**Volume per atom and formation energy calculated for crystals that contain cadmium**

In this example, 16 crystals that contain cadmium are compared. Their volume per atom and formation energy were calculated with PET-MAD-S 1.6, using UPET. It should be kept in mind that the mean atomic mass follows from the formula and is not a result of the calculations.

```
crystal     structure  mean atomic mass (u)  volume per atom (Å³)  formation energy (eV/atom)
K3MgCd2F9       P-3m1                  35.8                 15.20                       -3.01
Mg5Cd           P-62m                  39.0                 21.88                       -0.04
CdSiP2           P3m1                  50.6                 21.92                       -0.06
Y3AlCdS7         P6_3                  52.5                 21.30                       -1.90
CdP2         P4_32_12                  58.1                 23.37                       -0.20
Zn2CdSeS2        Imm2                  64.4                 22.40                       -0.90
CdS               R3m                  72.2                 25.37                       -0.83
Cd3Sn3B2C2      P-6m2                  73.9                 17.70                        0.92
Zn3CdTe2S2       Amm2                  78.5                 25.31                       -0.71
CdAu2SiS4       I-42m                  82.8                 21.86                       -0.39
Mg3CdTe4        P-4m2                  87.0                 34.07                       -0.96
Cd3TeS2         P-3m1                  88.2                 22.61                       -0.60
Zn4CdTe4S        Imm2                  91.6                 27.78                       -0.65
Cd2TeSe        Pmn2_1                 107.8                 31.94                       -0.66
Cd3Te2Se        P-3m1                 111.9                 26.40                       -0.48
CdHg4Se5        I-4m2                 131.0                 29.61                       -0.36
```

No clear relation between volume per atom and formation energy can be seen in this table.